## Densities of states near the Fermi level of crystals of space group I-4m2

We ran LDA calculations in Quantum ESPRESSO 7.5 for 9 crystals of space group I-4m2. The table shows the resulting densities of states near the Fermi level. Before the calculations, the structures were relaxed with PBEsol. The column with mean atomic mass needs no calculation. The formula fixes it.

```json
[
  {"crystal": "CoNi2Ir3Si3", "DOS within 0.2 eV of the Fermi level (states/eV per atom)": 1.1, "mean atomic mass (u)": 93.03},
  {"crystal": "BaCoNiAs2", "DOS within 0.2 eV of the Fermi level (states/eV per atom)": 1.0, "mean atomic mass (u)": 80.96},
  {"crystal": "TiNbO4", "DOS within 0.2 eV of the Fermi level (states/eV per atom)": 0.7, "mean atomic mass (u)": 34.13},
  {"crystal": "Ag2PdPbO4", "DOS within 0.2 eV of the Fermi level (states/eV per atom)": 0.4, "mean atomic mass (u)": 74.17},
  {"crystal": "Au2PdPbO4", "DOS within 0.2 eV of the Fermi level (states/eV per atom)": 0.4, "mean atomic mass (u)": 96.44},
  {"crystal": "WMoB2", "DOS within 0.2 eV of the Fermi level (states/eV per atom)": 0.3, "mean atomic mass (u)": 75.35},
  {"crystal": "TiWO4", "DOS within 0.2 eV of the Fermi level (states/eV per atom)": 0.3, "mean atomic mass (u)": 49.28},
  {"crystal": "PdPtGe", "DOS within 0.2 eV of the Fermi level (states/eV per atom)": 0.3, "mean atomic mass (u)": 124.71},
  {"crystal": "NbCrO4", "DOS within 0.2 eV of the Fermi level (states/eV per atom)": 0.2, "mean atomic mass (u)": 34.82}
]
```

Across the table, the density of states near the Fermi level ranges from 0.2 states/eV per atom for NbCrO4 to 1.1 states/eV per atom for CoNi2Ir3Si3. There is no clear trend between mean atomic mass and density of states near the Fermi level among these crystals.